Calculations with PBEsol in GPAW 26.7.0 supply the effective hole mass and band gap of the 12 crystals that contain cadmium shown below. Unlike the other columns, the mean atomic mass requires no calculation, being fixed by the formula. It should be borne in mind that such calculations do not establish whether all these crystals can be made. Some of them are purely hypothetical.

| crystal | structure | mean atomic mass (u) | hole mass (mₑ) | band gap (eV) |
|---|---|---|---|---|
| Ba2CdGe2O7 | P-42_1m | 53.7 | 2.8 | 2.9 |
| CdPbSe2 | Cm | 119.4 | 0.7 | 1.1 |
| Zn5CdS6 | P3m1 | 52.6 | 0.5 | 1.6 |
| Mg3Cd5SeS7 | P3m1 | 58.6 | 0.4 | 1.1 |
| MgZnCd2S4 | Cm | 55.3 | 0.4 | 1.6 |
| SrCdBiF | P4/nmm | 107.0 | 0.3 | 0.4 |
| ZnGa2CdCu2S6 | P1 | 53.1 | 0.3 | 0.5 |
| BeCdSi2P4 | I-4 | 37.7 | 0.3 | 1.2 |
| Mg2CdHgTe4 | Cm | 109.0 | 0.2 | 1.0 |
| BeCd4Te3Se2 | Cm | 99.9 | 0.2 | 0.6 |
| ZnCd3Se4 | P3m1 | 89.8 | 0.2 | 0.6 |
| Cd3TeSeS | Pmm2 | 96.0 | 0.1 | 0.4 |

As a rule, the effective hole mass and the band gap rise together in this table, although individual crystals may depart from this. The tendency does not hold for SrCdBiF and Mg2CdHgTe4. With an effective hole mass of 0.3 mₑ, SrCdBiF lies above Mg2CdHgTe4 at 0.2 mₑ, yet the band gap of SrCdBiF is smaller, with 0.4 eV against 1.0 eV. The same irregularity appears in the comparison of CdPbSe2 with MgZnCd2S4. Here the effective hole mass of CdPbSe2 (0.7 mₑ) is larger than that of MgZnCd2S4 (0.4 mₑ), and yet the band gap of CdPbSe2 is smaller, 1.1 eV against 1.6 eV.